The following table collects the calculated shear modulus, Poisson's ratio and formation energy of 20 crystals of four elements. The calculations were carried out in Quantum ESPRESSO at the LDA level. No calculation enters the mean atomic mass, which is given by the formula of each crystal.

| crystal | shear modulus (GPa) | Poisson's ratio | mean atomic mass (u) | formation energy (eV/atom) |
|---|---|---|---|---|
| ScInCu2O4 (P-3m1) | 44.2 | 0.370 | 43.86 | -2.011 |
| AlInAg2Te4 (I-4) | 17.0 | 0.355 | 108.49 | -0.233 |
| Cu2HgSiS4 (I-42m) | 32.2 | 0.347 | 60.50 | -0.521 |
| ZnCd2HgTe4 (P-4m2) | 16.8 | 0.347 | 125.15 | -0.278 |
| Zn4TeSe2S (Amm2) | 30.2 | 0.306 | 72.39 | -0.606 |
| Ba2TaAlO6 (Fm-3m) | 112.7 | 0.254 | 57.86 | -3.419 |
| YAlIn2N4 (P2/m) | 107.5 | 0.253 | 50.19 | -0.779 |
| ZnAlGaSe4 (I-4) | 28.0 | 0.253 | 68.28 | -0.701 |
| SrLaCu4Si4 (Cmmm) | 69.2 | 0.249 | 59.31 | -0.526 |
| Sc2AlInN4 (P2/m) | 137.2 | 0.248 | 35.97 | -1.457 |
| SiGeSe2S2 (C2) | 16.1 | 0.245 | 53.80 | -0.430 |
| BaSrTi2O6 (Fm-3m) | 125.1 | 0.239 | 41.67 | -3.541 |
| Al3GaIn2N6 (P3m1) | 150.7 | 0.235 | 38.70 | -0.762 |
| YSc2InN4 (Pmm2) | 130.6 | 0.235 | 43.71 | -1.640 |
| ScAlGa2N4 (Cmmm) | 160.7 | 0.232 | 33.43 | -1.117 |
| Y2ScAlN4 (Cmmm) | 125.9 | 0.229 | 38.22 | -1.754 |
| Ca2SiGeO6 (Fm-3m) | 151.4 | 0.229 | 27.69 | -2.958 |
| Sc2Al3GaN6 (P3m1) | 166.8 | 0.225 | 27.05 | -1.571 |
| YSc2AlN4 (P2/m) | 145.3 | 0.223 | 32.73 | -1.899 |
| AlB3As2P2 (R3m) | 96.2 | 0.200 | 33.90 | -0.135 |

Of all crystals listed, ScInCu2O4 has the highest Poisson's ratio (0.370) and AlB3As2P2 the lowest (0.200). Crystals with a higher mean atomic mass tend to have a higher Poisson's ratio as well.

A counterexample is provided by ZnAlGaSe4 and ScInCu2O4. The mean atomic mass is 68.28 u for ZnAlGaSe4 and 43.86 u for ScInCu2O4, so that of ZnAlGaSe4 is higher. The Poisson's ratio is 0.253 for ZnAlGaSe4 and 0.370 for ScInCu2O4, so that of ZnAlGaSe4 is lower. With almost equal mean atomic mass, at 43.86 u for ScInCu2O4 and 43.71 u for YSc2InN4, the two crystals differ distinctly in Poisson's ratio, at 0.370 and 0.235 respectively. The 3 crystals that contain tellurium have a mean Poisson's ratio of 0.336. For the remaining crystals the mean is 0.251.